Calculated with r2SCAN in VASP, the formation energy, density and density of states near the Fermi level of 12 crystals that contain titanium are set out below. Unlike the other values, the mean atomic mass is fixed by the formula and was not calculated.

```
crystal,structure,mean atomic mass (u),formation energy (eV/atom),density (g/cm³),DOS within 0.2 eV of the Fermi level (states/eV per atom)
TiTa2W2C5,I4/mmm,84,-0.4477,13.1,0.364
Hf3TiN4,Imm2,80,-1.9216,12.0,0.263
TiCu6W,Pmm2,77,0.1519,10.1,0.359
TiTaNb2,Heusler,104,0.0513,9.7,1.785
HfTiCN,P3m1,63,-1.3360,9.5,0.340
Hf2Ti3CN4,R-3m,57,-1.7948,9.0,0.362
TiNi2Sn,Heusler,71,-0.4440,8.4,0.611
HfTi3NbN5,I4mm,49,-1.8112,7.8,0.361
TiVNiGe,Pmn2_1,58,-0.3433,7.0,0.921
TiTaVSi3,Imm2,61,-0.1627,6.3,0.644
TiNbSi2Ge2,C2,57,-0.4199,6.3,0.274
Ti4AlSiC2,P-6m2,34,-0.8568,4.2,0.374
```

Of the crystals listed, TiTa2W2C5 has the highest density (13.1 g/cm³) and Ti4AlSiC2 the lowest density (4.2 g/cm³). Where the density is higher, the mean atomic mass is generally higher too. Compare Hf2Ti3CN4 with TiTaVSi3: the density is 9.0 g/cm³ for Hf2Ti3CN4 and 6.3 g/cm³ for TiTaVSi3, so higher for Hf2Ti3CN4, whereas the mean atomic mass of Hf2Ti3CN4, 57 u, is lower than that of TiTaVSi3, 61 u. Density equals the mean atomic mass divided by the volume per atom. For TiTaVSi3 the volume per atom is 15.95 Å³ and for Hf2Ti3CN4 it is 10.53 Å³, and this outweighs the heavier atoms of TiTaVSi3, making it the less dense crystal. Hf3TiN4 and TiTaNb2 likewise break the trend. The density of Hf3TiN4 is higher, at 12.0 g/cm³ compared with 9.7 g/cm³, whereas its mean atomic mass is lower: 80 u against 104 u for TiTaNb2. The atoms of TiTaNb2 are heavier than those of Hf3TiN4, yet TiTaNb2 is less dense. The explanation is the volume per atom, 17.75 Å³ for TiTaNb2 against 11.07 Å³ for Hf3TiN4, since density is the mean atomic mass divided by that volume. The 3 crystals that contain silicon have a mean density of 5.6 g/cm³, against 9.6 g/cm³ for the rest.